Using VASP and PBEsol, I worked out the density of states near the Fermi level, maximum atomic spin moment and defect formation energy of 8 iron vacancies in crystals that contain boron. The results are gathered in the table.

```json
[
  {"crystal": "FeNi3B4", "crystal structure": "Pm", "defect": "Fe vacancy, cell of 31 atoms", "DOS within 0.4 eV of the Fermi level (states/eV per atom)": 0.40, "max. spin moment of an atom (μB)": 0.56, "defect formation energy (eV)": 2.36},
  {"crystal": "NbFeB", "crystal structure": "P-62m", "defect": "Fe vacancy, cell of 26 atoms", "DOS within 0.4 eV of the Fermi level (states/eV per atom)": 0.58, "max. spin moment of an atom (μB)": 0.88, "defect formation energy (eV)": 2.46},
  {"crystal": "FeNiB2", "crystal structure": "I-4m2", "defect": "Fe vacancy, cell of 31 atoms", "DOS within 0.4 eV of the Fermi level (states/eV per atom)": 0.49, "max. spin moment of an atom (μB)": 0.94, "defect formation energy (eV)": 1.89},
  {"crystal": "Fe3CoB4", "crystal structure": "Amm2", "defect": "Fe vacancy (site 1 of 2), cell of 23 atoms", "DOS within 0.4 eV of the Fermi level (states/eV per atom)": 0.67, "max. spin moment of an atom (μB)": 1.01, "defect formation energy (eV)": 1.89},
  {"crystal": "FeCoB2", "crystal structure": "Pmn2_1", "defect": "Fe vacancy, cell of 31 atoms", "DOS within 0.4 eV of the Fermi level (states/eV per atom)": 0.66, "max. spin moment of an atom (μB)": 1.31, "defect formation energy (eV)": 1.87},
  {"crystal": "FeCo2NiB2", "crystal structure": "Cm", "defect": "Fe vacancy, cell of 35 atoms", "DOS within 0.4 eV of the Fermi level (states/eV per atom)": 1.01, "max. spin moment of an atom (μB)": 1.99, "defect formation energy (eV)": 1.85},
  {"crystal": "FeCoB", "crystal structure": "Ima2", "defect": "Fe vacancy, +1.5% biaxial strain in the (001) plane, cell of 23 atoms", "DOS within 0.4 eV of the Fermi level (states/eV per atom)": 0.87, "max. spin moment of an atom (μB)": 2.02, "defect formation energy (eV)": 2.31},
  {"crystal": "Fe6Ge2B", "crystal structure": "P-62m", "defect": "Fe vacancy (13-fold site), cell of 26 atoms", "DOS within 0.4 eV of the Fermi level (states/eV per atom)": 0.70, "max. spin moment of an atom (μB)": 2.25, "defect formation energy (eV)": 0.96}
]
```

Of all the crystals in the table, the Fe vacancy in Fe6Ge2B has the largest maximum atomic spin moment, 2.25 μB. The smallest maximum atomic spin moment, 0.56 μB, belongs to the Fe vacancy in FeNi3B4. I see a general tendency for the density of states near the Fermi level to be higher when the maximum atomic spin moment is larger. It is a tendency, not a law. The tendency does not hold for the Fe vacancy in Fe6Ge2B compared with the Fe vacancy in FeCo2NiB2. Although the maximum atomic spin moment of the Fe vacancy in Fe6Ge2B is larger (2.25 μB against 1.99 μB), its density of states near the Fermi level, 0.70 states/eV per atom, is lower than the 1.01 states/eV per atom of the Fe vacancy in FeCo2NiB2. The defects carry no charge, and their energies refer to atoms exchanged with the pure elements.